Calculated Young's modulus and transverse speed of sound of crystals that contain iron

The following table gives 9 crystals that contain iron together with their Young's modulus and transverse speed of sound, as obtained from EAM calculations run in LAMMPS. The mean atomic mass, by contrast, is not a result of the calculations. It can be found from the formula.

| crystal | structure | mean atomic mass (u) | Young's modulus (GPa) | transverse speed of sound (km/s) |
|---|---|---|---|---|
| FeCo | Cmmm | 57.39 | 184 | 2.9 |
| Fe3CoNi6Pt2 | Pm | 80.73 | 154 | 2.2 |
| Fe3Pd4Pt | P4/mmm | 98.54 | 166 | 2.3 |
| Fe2Ni9Pd | Cmmm | 62.20 | 179 | 2.7 |
| FeMo3 | Fm-3m | 85.92 | 269 | 3.3 |
| Fe3Co3Ni2 | P2/c | 57.72 | 138 | 2.4 |
| Fe4Pd | R-3m | 65.96 | 189 | 2.8 |
| FeNi5 | Pmmm | 58.22 | 275 | 3.4 |
| Fe2Co3Cu3 | P-4m2 | 59.89 | 132 | 2.4 |

The transverse speed of sound is highest for FeNi5 (3.4 km/s) and lowest for Fe3CoNi6Pt2 (2.2 km/s). As a rule, though not without exceptions, the crystals whose Young's modulus is higher also have a higher transverse speed of sound.

One exception is worth pointing out: Fe3CoNi6Pt2 has a higher Young's modulus than Fe2Co3Cu3 (154 GPa against 132 GPa), but its transverse speed of sound is lower, 2.2 km/s compared with 2.4 km/s. The 4 crystals that contain cobalt have a mean transverse speed of sound of 2.5 km/s, while the rest average 2.9 km/s.